The numbers in this table are calculated, not measured: bulk modulus, Young's modulus and transverse speed of sound for 14 crystals of space group P1, from PBEsol runs in the unnamed plane-wave code.

```
crystal        bulk modulus (GPa)  Young's modulus (GPa)  transverse speed of sound (km/s)
Si3GeN4O2                  111.83                    200                              5.04
Si4SnC                     100.61                    157                              4.12
YSc2In2N5                  185.69                    273                              4.11
Mg4SiGeSn2N8               143.55                    188                              4.02
Sc7Ga5Ge6O30               153.15                    160                              3.64
Al2Ga3InAs2N4              129.56                    171                              3.49
TaV3O10                    116.02                    166                              3.47
Cd2SiGeAs3P                 66.93                     84                              2.51
ZnCdSn2As2P2                62.61                     80                              2.44
Zn6Te2Se3S                  67.21                     84                              2.34
Ge3Se4O2                    28.23                     45                              1.97
Ga2CuAgTe3Se                55.19                     59                              1.93
Zn2Cd4Te5S                  46.50                     46                              1.74
In4Te3S3                    21.67                     32                              1.58
```

The bulk modulus of YSc2In2N5 is highest in the table at 185.69 GPa, while that of In4Te3S3 is lowest at 21.67 GPa. On the whole, crystals with a higher bulk modulus also have a higher Young's modulus, though not every pair follows this. Not every pair follows it. For Sc7Ga5Ge6O30 the bulk modulus is 153.15 GPa and for Si3GeN4O2 it is 111.83 GPa, but the Young's modulus of Sc7Ga5Ge6O30 (160 GPa) is lower than that of Si3GeN4O2 (200 GPa). Calculations of this kind don't show whether all of these crystals can be made, and some exist only on paper.